Each of the 7 crystals of three elements below was calculated with AM05 in VASP, and the table gives the resulting density, mean nearest-neighbour distance and minimum direct gap.

```
crystal               density (g/cm³)  mean nearest-neighbour distance (Å)  minimum direct gap (eV)
YPtSb (half-Heusler)              9.7                                2.825                    0.387
HfSiO4 (I4_1/amd)                 7.0                                1.711                    5.756
In2CdS4 (spinel)                  4.9                                2.560                    1.324
Ga3P2N (Imm2)                     4.7                                2.096                    0.361
NaSnP (P6_3mc)                    3.8                                2.719                    1.209
V2MoO8 (Cmm2)                     3.7                                1.726                    1.323
Mg2SeS (P-4m2)                    2.7                                2.495                    2.814
```

Knowing the density of a crystal in this set says little about its mean nearest-neighbour distance. The highest density in the set belongs to YPtSb at 9.7 g/cm³, the lowest to Mg2SeS at 2.7 g/cm³.